**Results for germanium-doped crystals that contain silicon: substitution energy, distance to the site's neighbours, density of states near the Fermi level and change in volume per atom**

The table below covers 9 germanium-doped crystals that contain silicon. Its columns give the substitution energy, distance to the site's neighbours, density of states near the Fermi level and change in volume per atom. None of these values was measured. They come from HSE06 calculations in the unnamed plane-wave code.

| crystal | crystal structure | defect | substitution energy (eV) | mean distance to neighbours (Å) | DOS within 0.4 eV of the Fermi level (states/eV per atom) | change in volume (%) |
|---|---|---|---|---|---|---|
| Hf3Si2 | P4/mbm | Ge-doped, cell of 30 atoms | 0.22 | 2.763 | 0.51 | 0.4 |
| Zr5Si3 | P6_3/mcm | Ge-doped, cell of 48 atoms | 0.01 | 2.938 | 0.37 | 0.2 |
| YSi2 | I4_1/amd | Ge-doped, cell of 30 atoms | 0.09 | 2.456 | 0.34 | 0.8 |
| Hf2Ni2Si3 | Cmcm | Ge-doped, cell of 28 atoms | 0.49 | 2.365 | 0.27 | 0.6 |
| Nb2Si3C5 | P3m1 | Ge-doped, cell of 40 atoms | 3.08 | 2.391 | 0.26 | 2.6 |
| Mg2Pd3Si | R-3m | Ge-doped, cell of 24 atoms | 0.30 | 2.507 | 0.19 | 0.9 |
| CoSi2 | fluorite | Ge-doped, cell of 24 atoms | 2.08 | 2.515 | 0.16 | 3.7 |
| FeSi | CsCl type | Ge-doped, cell of 32 atoms | 1.48 | 2.378 | 0.07 | 0.9 |
| MoSi2 | I4/mmm | Ge-doped, cell of 27 atoms | 0.69 | 2.632 | 0.06 | 0.7 |

The substitution energy and the density of states near the Fermi level mostly move in opposite directions here. Where the substitution energy is higher, the density of states near the Fermi level is usually lower. Ge-doped Nb2Si3C5 and Ge-doped MoSi2 break the pattern. Ge-doped Nb2Si3C5 has the higher substitution energy, at 3.08 eV against 0.69 eV. Its density of states near the Fermi level, 0.26 states/eV per atom, is higher than the 0.06 states/eV per atom of Ge-doped MoSi2. Of all crystals here, Ge-doped Hf3Si2 has the highest density of states near the Fermi level: 0.51 states/eV per atom. Ge-doped MoSi2 has the lowest density of states near the Fermi level: 0.06 states/eV per atom.

The defects are neutral. Their energies are for atoms exchanged with the pure elements.